### Maximum atomic spin moment and maximum gap near the Fermi level of point defects in crystals that contain zirconium

This table lists maximum atomic spin moment and maximum gap near the Fermi level for 10 point defects in crystals that contain zirconium, all calculated with PBEsol in SIESTA.

| crystal | crystal structure | defect | max. spin moment of an atom (μB) | max. gap near the Fermi level (eV) |
|---|---|---|---|---|
| ZrCoBi | half-Heusler | 25% Fe | 1.264 | 0.232 |
| Ba2ZrSnO6 | P4/mmm | N-doped, cell of 40 atoms | 0.763 | 2.199 |
| Zr2HfSiO8 | I-4 | Zr vacancy (4-fold site), cell of 23 atoms | 0.655 | 3.574 |
| ZrHf3O8 | Pmm2 | Ta-doped, cell of 24 atoms | 0.625 | 3.912 |
| Zr2HfTiO8 | P2 | 4.17% As | 0.556 | 1.253 |
| ZrSiO4 | I4_1/amd | Zr vacancy, cell of 35 atoms | 0.523 | 3.750 |
| ZrHfO4 | P2_1/m | 12.5% F | 0.326 | 3.522 |
| ZrHfN2F2 | P-4m2 | F vacancy, cell of 23 atoms | 0.179 | 2.312 |
| La2Zr2O7 | Fd-3m | Hf-doped, cell of 44 atoms | 0.176 | 2.463 |
| Li2ZrWO6 | R3 | Nb-doped, cell of 40 atoms | 0.167 | 2.971 |

Between maximum atomic spin moment and maximum gap near the Fermi level there's no clear relation in this table.